# Formation energy and band gap for crystals that contain oxygen

Here are formation energy and band gap for 8 crystals that contain oxygen. The calculations used PBEsol and were carried out in GPAW 26.7.0.

```
crystal             formation energy (eV/atom)  band gap (eV)
Mg5ZnO6 (P-3m1)                          -2.53            3.4
Y3GeN3O2 (Fmm2)                          -1.96            2.3
ZrPbO4 (I4_1/amd)                        -2.00            1.0
Sr2ZrPbO6 (Amm2)                         -2.52            0.9
Nb2B2S7O (Cm)                            -0.81            0.3
Ba2TiNbO6 (P-3m1)                        -2.90            0.0
FeRuBi2O6 (P4/mmm)                       -0.94            0.0
HfTaPb2O6 (P4/mmm)                       -2.30            0.0
```

The formation energy ranges from -2.90 eV/atom for Ba2TiNbO6 to -0.81 eV/atom for Nb2B2S7O. The formation energy does not follow the band gap in any clear way here. Not every crystal listed here is known to be synthesizable. Some are hypothetical.